For 8 crystals of space group P2_1/c, we calculated the band gaps with LDA, using VASP 6.6.1, and the results are collected in the table below. The crystal structures used here had been relaxed beforehand with a different method, r2SCAN. The column for mean atomic mass is derived from each formula and does not depend on the calculations.

```
crystal   band gap (eV)  mean atomic mass (u)
HgP4               0.55                 64.90
TaRuS4             0.00                 68.38
SrSnS2             1.18                 67.61
ZrO2               3.54                 41.07
Al2AuPt            0.00                111.50
SiPb2Se4           1.63                108.34
NbVSe4             0.00                 76.62
NbSbO4             2.16                 46.44
```

The band gap and the mean atomic mass largely run against each other, so a larger band gap mostly comes with a lower mean atomic mass. Compare SiPb2Se4 with HgP4. The band gap is larger for SiPb2Se4 (1.63 eV against 0.55 eV), but the mean atomic mass of SiPb2Se4 is higher (108.34 u against 64.90 u).

Measured band gaps are usually larger than those obtained with LDA.